### Computed maximum gap near the Fermi level, change in volume per atom and distance to the site's neighbours for point defects in crystals that contain sulfur

The maximum gap near the Fermi level, change in volume per atom and distance to the site's neighbours of 10 point defects in crystals that contain sulfur were computed with LDA. SIESTA 5.4.2 was used for all runs, and the table shows the results.

| crystal | crystal structure | defect | max. gap near the Fermi level (eV) | change in volume (%) | mean distance to neighbours (Å) |
|---|---|---|---|---|---|
| WS2 | P6_3/mmc | V-doped, +2.4% biaxial strain in the (0001) plane, cell of 24 atoms | 0.2 | -1.052 | 2.36 |
| PtSnS4 | P2/m | 6.25% As, −2.25% biaxial strain in the (001) plane | 0.3 | 0.589 | 2.63 |
| CdHgS2 | R3m | Al-doped, cell of 28 atoms | 0.3 | -0.465 | 2.30 |
| W4Se5S3 | Pm | 12.5% Ta | 0.5 | 0.384 | 2.49 |
| ZnS | P6_3mc | 12.5% F | 0.5 | -2.758 | 2.17 |
| ReSeS | P-1 | 25% Cl | 0.8 | 1.164 | 2.56 |
| CdS | zinc blende | As-doped, cell of 32 atoms | 0.9 | 0.642 | 2.53 |
| CdZnS2 | P3m1 | 12.5% I | 1.1 | 6.800 | 2.94 |
| MgZn2CdS4 | Amm2 | Bi-doped, cell of 32 atoms | 1.4 | 2.658 | 2.77 |
| BiSBr | Pnma | 12.5% Pb | 1.5 | -0.505 | 2.91 |

Crystals with a larger maximum gap near the Fermi level mostly have a larger distance to the site's neighbours as well. Compare W4Se5S3 with 12.5% Ta with PtSnS4 with 6.25% As. The maximum gap near the Fermi level is 0.5 eV for W4Se5S3 with 12.5% Ta and 0.3 eV for PtSnS4 with 6.25% As. The distance to the site's neighbours is 2.49 Å for W4Se5S3 with 12.5% Ta and 2.63 Å for PtSnS4 with 6.25% As, so it is smaller for the crystal with the larger maximum gap near the Fermi level. ZnS with 12.5% F and V-doped WS2 form one more exception. The maximum gap near the Fermi level is larger for ZnS with 12.5% F (0.5 eV) than for V-doped WS2 (0.2 eV). The distance to the site's neighbours, however, is smaller for ZnS with 12.5% F. It is 2.17 Å, compared with 2.36 Å for V-doped WS2. CdZnS2 with 12.5% I has the largest distance to the site's neighbours in the table, 2.94 Å. ZnS with 12.5% F has the smallest, 2.17 Å.